## Calculated maximum zone-centre phonon frequency without LO shift and volume per atom for crystals that contain indium

I calculated the maximum zone-centre phonon frequency without LO shift and volume per atom of 13 crystals that contain indium with PET-OMat-S+D3(BJ) in UPET 0.3.1, and the results are in the table below.

| crystal | max. phonon at Γ, no LO shift (cm⁻¹) | volume per atom (Å³) |
|---|---|---|
| In5BiSb4 (R3m) | 175 | 35.789 |
| In3Sb3Te5Se4 (Cm) | 180 | 28.511 |
| In4Te2SeS (P3m1) | 234 | 31.534 |
| GaIn3Te2Se2 (Cm) | 237 | 31.335 |
| GaInTe2 (P-6m2) | 269 | 32.464 |
| In8Te2Se3S3 (Cm) | 272 | 29.764 |
| Ga3InSe4 (P3m1) | 292 | 25.604 |
| MgInSe2I (P2/m) | 303 | 28.106 |
| AlIn2SbAs2 (P3m1) | 343 | 28.497 |
| AlInS3 (Cm) | 408 | 20.519 |
| AlIn2N3 (P-3m1) | 604 | 11.206 |
| Sc4InN5 (Immm) | 629 | 11.521 |
| YSc3InN5 (I4mm) | 632 | 12.219 |

On the whole, the volume per atom tends to be smaller where the maximum zone-centre phonon frequency without LO shift is higher. This does not hold for GaInTe2 and In3Sb3Te5Se4. Although GaInTe2 has a higher maximum zone-centre phonon frequency without LO shift, 269 cm⁻¹ against 180 cm⁻¹, its volume per atom of 32.464 Å³ is larger than the 28.511 Å³ of In3Sb3Te5Se4.